This table holds calculated density of states near the Fermi level and maximum atomic spin moment for 16 point defects in crystals that contain cobalt. The calculations used PBE and were run in VASP 6.6.1.

| crystal | crystal structure | defect | DOS within 0.4 eV of the Fermi level (states/eV per atom) | max. spin moment of an atom (μB) |
|---|---|---|---|---|
| CoTe2 | Pnnm | Zn-doped, cell of 24 atoms | 0.69 | 0.0 |
| CoAs | Pnma | Sn-doped, cell of 32 atoms | 0.57 | 0.3 |
| Al2CoRh | P4/mmm | 12.5% Ni | 0.38 | 0.4 |
| AlGaFeCo | P4mm | Si-doped, cell of 32 atoms | 0.72 | 0.5 |
| CaCo2As2 | I4/mmm | 25% Ge | 0.66 | 0.5 |
| Al2CoNi | P4/mmm | Zn-doped, cell of 32 atoms | 0.53 | 0.5 |
| NbCo3 | P4/mmm | 16.7% Pt, −2% biaxial strain in the (001) plane | 0.76 | 0.6 |
| CoMoGe | P-62m | As-doped, cell of 27 atoms | 1.02 | 0.8 |
| ScCo2 | cubic Laves | H interstitial, cell of 25 atoms | 1.16 | 1.1 |
| CoNiCu4 | R-3m | Cu-on-Ni antisite, cell of 24 atoms | 0.98 | 1.6 |
| Fe4Co | R-3m | 14.3% Mn | 0.78 | 2.6 |
| FeCo | R-3m | Co vacancy, cell of 31 atoms | 1.16 | 2.6 |
| Fe3Co2Ni | P4/mmm | Au-doped, cell of 24 atoms | 0.88 | 2.7 |
| Fe2CoNi | P4/mmm | 12.5% Zn | 1.09 | 2.7 |
| Mn2FeCo3Ni6 | Pmm2 | 16.7% Li | 1.08 | 3.2 |
| Mn3Co3Pt2 | P4mm | 25% Au | 1.05 | 3.6 |

- The maximum atomic spin moment is largest for Mn3Co3Pt2 with 25% Au (3.6 μB) and smallest for Zn-doped CoTe2 (0.0 μB).
- Crystals with a higher density of states near the Fermi level mostly have a larger maximum atomic spin moment as well.
- Against this trend, the H interstitial in ScCo2 has a maximum atomic spin moment of 1.1 μB, which is smaller than the 2.7 μB of Au-doped Fe3Co2Ni, although its density of states near the Fermi level of 1.16 states/eV per atom is higher than the 0.88 states/eV per atom of Au-doped Fe3Co2Ni.
- The mean maximum atomic spin moment is 2.4 μB for the 6 crystals that contain iron and 0.9 μB for all other crystals in the table.